This table gives calculated maximum atomic spin moment, change in volume per atom and distance to the site's neighbours of 6 point defects in crystals that contain silicon. The calculations were done with PBEsol in GPAW 26.7.0.

| crystal | crystal structure | defect | max. spin moment of an atom (μB) | change in volume (%) | mean distance to neighbours (Å) |
|---|---|---|---|---|---|
| Si3Ge3N8 | Pm | 12.5% O | 0.203 | 1.4 | 1.9047 |
| FeSi | P2_13 | 25% P | 0.291 | −0.6 | 2.5406 |
| TiSiC2 | P3m1 | Nb-doped, cell of 36 atoms | 0.093 | 0.6 | 2.0197 |
| HfSiO4 | I4_1/amd | Mn-doped, cell of 36 atoms | 3.149 | −1.3 | 2.1649 |
| SiGe | Cm | Mn-doped, cell of 30 atoms | 3.017 | 0.1 | 2.3946 |
| Si2Ge3Sn | Imm2 | Ta-doped, cell of 30 atoms | 0.536 | −1.5 | 2.5434 |

For most crystals, the larger the distance to the site's neighbours, the smaller the change in volume per atom. The trend does not always hold. FeSi with 25% P has a larger distance to the site's neighbours than Mn-doped HfSiO4 (2.5406 Å against 2.1649 Å), yet its change in volume per atom is larger: −0.6 % compared with −1.3 %. The largest distance to the site's neighbours belongs to Ta-doped Si2Ge3Sn with 2.5434 Å, the smallest distance to the site's neighbours to Si3Ge3N8 with 12.5% O with 1.9047 Å.